### Calculated mean nearest-neighbour distance, minimum direct gap and layer spacing for sheets that contain antimony

Below are the mean nearest-neighbour distance, minimum direct gap and layer spacing for 9 sheets that contain antimony. All values are my own calculations, done with PBE+D3 in CP2K.

```
crystal,form,mean nearest-neighbour distance (Å),minimum direct gap (eV),layer spacing (Å)
Cd2SbPS6,2 layers,2.32,1.3,6.657
InBi2SbS6,2 layers,2.59,1.0,8.892
Sb2S3,2 layers,2.73,0.5,9.152
Sb2Se3,2 layers,2.86,0.4,9.541
Sb4Te3Se2S,2 layers,2.92,0.4,9.887
BiSbTe2Se,"parallel, Te over Se",3.04,0.5,10.072
Sb2Te3,3 layers,3.07,0.2,10.048
BiSbTe3,2 layers,3.08,0.5,10.248
Bi3SbTe6,2 layers,3.09,0.5,10.299
```

Of all entries, Bi3SbTe6 comes out with the largest mean nearest-neighbour distance (3.09 Å). The smallest mean nearest-neighbour distance is that of Cd2SbPS6, at 2.32 Å. Sorting by mean nearest-neighbour distance roughly sorts by layer spacing too, since larger mean nearest-neighbour distances tend to come with larger layer spacings. I note Sb2Te3 against BiSbTe2Se as an exception: the mean nearest-neighbour distance is 3.07 Å vs. 3.04 Å, so the mean nearest-neighbour distance of Sb2Te3 is larger, while its layer spacing, 10.048 Å, is smaller than the 10.072 Å I get for BiSbTe2Se.